### Calculated work function, maximum atomic spin moment and density of states near the Fermi level of films that contain iron

Each row holds one of 6 films that contain iron. The columns give the work function, maximum atomic spin moment and density of states near the Fermi level, calculated with MS2 in GPAW 26.7.0. The structures used here come from an earlier relaxation with PBEsol.

| crystal | crystal structure | film | work function (eV) | max. spin moment of an atom (μB) | DOS within 0.2 eV of the Fermi level (states/eV per atom) |
|---|---|---|---|---|---|
| Ta2Fe7(001) | – | 13 Å, Ta at the surface | 4.9 | 2.494 | 0.890 |
| FeB(001) | Pnma | 4.0 Å | 4.7 | 2.370 | 0.246 |
| AlFe(110) | CsCl type | 10.1 Å | 4.6 | 2.283 | 0.445 |
| Fe2Au(111) | – | 7 Å, Fe at the surface | 4.5 | 3.172 | 1.557 |
| LaFe2BiP(101) | – | 7 Å, Bi at the surface | 4.3 | 2.122 | 0.483 |
| Fe2B(101) | I4/mcm | 6.4 Å | 4.2 | 2.607 | 0.500 |

- The maximum atomic spin moment and the density of states near the Fermi level tend to rise together. Where the maximum atomic spin moment is larger, the density of states near the Fermi level is mostly higher too.
- FeB(001) and LaFe2BiP(101) go against this tendency. FeB(001) has the larger maximum atomic spin moment of the two (2.370 μB against 2.122 μB). Yet its density of states near the Fermi level is lower (0.246 states/eV per atom against 0.483 states/eV per atom).
- The largest value of the maximum atomic spin moment is 3.172 μB, for Fe2Au(111). The smallest is 2.122 μB, for LaFe2BiP(101).